## Calculated outward shift of the neighbours and density of states near the Fermi level of point defects in crystals that contain tellurium

For 8 point defects in crystals that contain tellurium, we calculated the outward shift of the neighbours and density of states near the Fermi level with PBE+D3(BJ), using the unnamed plane-wave code. The results are collected in the table below.

| crystal | crystal structure | defect | mean outward shift of neighbours (Å) | DOS within 0.4 eV of the Fermi level (states/eV per atom) |
|---|---|---|---|---|
| Hf2TeSe2S | Pm | S-on-Se antisite (site 2 of 2), cell of 24 atoms | 0.0 | 0.14 |
| WTe2 | Pmn2_1 | Te vacancy (site 1 of 4), cell of 23 atoms | 0.1 | 0.34 |
| W2Mo2Te7Se | Pm | Te vacancy (site 6 of 7), cell of 23 atoms | 0.1 | 0.35 |
| W2Te3Se | Pm | Se vacancy (site 1 of 2), cell of 23 atoms | -0.1 | 0.37 |
| PtSnTe4 | P2/m | Te vacancy (next to 2 Pt and 1 Sn), cell of 23 atoms | -0.1 | 0.42 |
| HfTaTeSe3 | Pm | Se vacancy (site 5 of 6), cell of 23 atoms | 0.3 | 0.45 |
| Zr2TeS3 | P3m1 | Te vacancy, cell of 23 atoms | 0.2 | 0.49 |
| TiSnTe4 | P2/m | Ti vacancy, cell of 23 atoms | 0.0 | 0.64 |

In this table, the density of states near the Fermi level and the outward shift of the neighbours show no clear relation.